Minimum direct gap, mean nearest-neighbour distance and density across crystals that contain bromine

The table lists minimum direct gap, mean nearest-neighbour distance and density for 16 crystals that contain bromine. All values were calculated with rVV10 in VASP. These calculations do not show whether all of these crystals can be made. Some exist only on paper.

| crystal | structure | minimum direct gap (eV) | mean nearest-neighbour distance (Å) | density (g/cm³) |
|---|---|---|---|---|
| SnPBr | P3m1 | 0.9 | 2.7500 | 4.604 |
| SrPbPBr | Pmm2 | 1.0 | 2.8516 | 4.078 |
| LuSBr | Pmmn | 2.7 | 2.7155 | 5.667 |
| FeBr3 | R-3 | 0.4 | 2.4733 | 4.525 |
| TiPBr | P3m1 | 1.3 | 2.5206 | 3.908 |
| SnH22C16Br6N2F2 | P-1 | 1.7 | 1.3367 | 2.451 |
| H3CBr | P2_1/c | 4.1 | 1.2690 | 2.394 |
| PaBr3O | C2/m | 1.7 | 2.5578 | 5.541 |
| SiH22C16Br6N2F2 | P-1 | 2.0 | 1.3173 | 2.285 |
| BaIBr | half-Heusler | 3.8 | 3.4898 | 4.367 |
| GaSBr | Pmmn | 1.3 | 2.4868 | 4.257 |
| Pb3I5Br | P3m1 | 2.0 | 3.2416 | 5.867 |
| PbH22C16Br6N2F2 | P-1 | 0.8 | 1.3430 | 2.668 |
| Ge3I5Br | P3m1 | 1.7 | 3.0190 | 4.817 |
| AlGaS2Br2 | Pmm2 | 1.4 | 2.4717 | 3.824 |
| H2C5S2BrN2 | P2_1/c | 1.2 | 1.3597 | 2.187 |

Sort the rows by density, and the mean nearest-neighbour distance mostly rises along with it. One exception is LuSBr. Its density is higher than that of BaIBr, 5.667 g/cm³ against 4.367 g/cm³. Yet its mean nearest-neighbour distance is smaller, 2.7155 Å against 3.4898 Å. FeBr3 and SrPbPBr likewise go against the tendency. With 4.525 g/cm³, FeBr3 has the higher density of the two. SrPbPBr has 4.078 g/cm³. Yet the mean nearest-neighbour distance of FeBr3, 2.4733 Å, is smaller than that of SrPbPBr, 2.8516 Å. No crystal in the table exceeds BaIBr in mean nearest-neighbour distance, at 3.4898 Å. None falls below H3CBr, at 1.2690 Å.